# Calculated band gap and electron affinity for sheets that contain calcium

For 10 sheets that contain calcium, band gap and electron affinity were calculated with PBEsol using VASP 6.6.1 and are tabulated below.

| crystal | band gap (eV) | electron affinity (eV) |
|---|---|---|
| CaH2O2 | 3.70 | 1.1 |
| CaHCl | 3.76 | 2.6 |
| CaMg2Cl6 | 5.50 | 2.7 |
| CaHBr | 4.05 | 2.7 |
| CaHI | 3.78 | 2.7 |
| CaMg2Br6 | 4.59 | 2.8 |
| CaMg2I6 | 3.58 | 2.8 |
| CaI2 | 3.74 | 2.9 |
| CaCdCl4 | 4.13 | 3.9 |
| CaHgCl4 | 2.65 | 5.0 |

Across the table, band gap and electron affinity vary without a clear relation. CaMg2Cl6 has the largest band gap (5.50 eV), CaHgCl4 the smallest band gap (2.65 eV).